The following table gives calculated mean nearest-neighbour distance and maximum zone-centre phonon frequency without LO shift for 15 crystals that contain tin. The calculations used SevenNet-0 and were carried out with SevenNet. Mean atomic masses are derived from the formulas and do not depend on the calculations.

```
crystal              mean nearest-neighbour distance (Å)  mean atomic mass (u)  max. phonon at Γ, no LO shift (cm⁻¹)
LaLuSn6 (P4/mmm)                                    3.31                128.27                                    85
Ag2PdSn (Pm)                                        2.84                110.22                                   151
Cd2SnSe3 (P-3m1)                                    2.90                 96.74                                   169
ZrNiSn (P-62m)                                      2.70                 89.54                                   195
ZnSn4O5 (R-3m)                                      2.44                 62.02                                   394
GeSnTe2O2 (Cmmm)                                    2.41                 79.76                                   542
SrLa2Sn3O9 (P-3m1)                                  2.23                 57.70                                   570
Si5Sn2C (P-42m)                                     2.16                 48.73                                   585
Mg4SiSnO8 (C2/m)                                    1.92                 26.57                                   669
Sr2IrSnO6 (P4/mmm)                                  2.19                 58.22                                   710
HfSnPb2O6 (R3m)                                     2.14                 80.76                                   751
Mg2SiSnN4 (I-4)                                     1.90                 31.43                                   771
BaSrHfSnO6 (P4/nmm)                                 2.25                 61.81                                   793
HfTi2Sn3O9 (P4mm)                                   2.01                 51.62                                   877
Hf2SiSnO8 (I-4m2)                                   1.85                 52.65                                   911
```

Values of the maximum zone-centre phonon frequency without LO shift lie between 85 cm⁻¹, for LaLuSn6, and 911 cm⁻¹, for Hf2SiSnO8. Crystals with a larger mean nearest-neighbour distance tend to have a lower maximum zone-centre phonon frequency without LO shift, although the relation is not strict. The tendency does not hold for BaSrHfSnO6 and Mg4SiSnO8. Although the mean nearest-neighbour distance of BaSrHfSnO6 is larger (2.25 Å compared with 1.92 Å), its maximum zone-centre phonon frequency without LO shift, 793 cm⁻¹, is higher than that of Mg4SiSnO8, 669 cm⁻¹. HfTi2Sn3O9 and Mg2SiSnN4 also do not follow the tendency. The mean nearest-neighbour distance of HfTi2Sn3O9 is 2.01 Å and that of Mg2SiSnN4 is 1.90 Å, so HfTi2Sn3O9 has the larger mean nearest-neighbour distance. Its maximum zone-centre phonon frequency without LO shift, however, is 877 cm⁻¹, which is higher than the 771 cm⁻¹ of Mg2SiSnN4. Averaged over the 4 crystals that contain hafnium, the maximum zone-centre phonon frequency without LO shift is 833 cm⁻¹, while the remaining crystals average 440 cm⁻¹.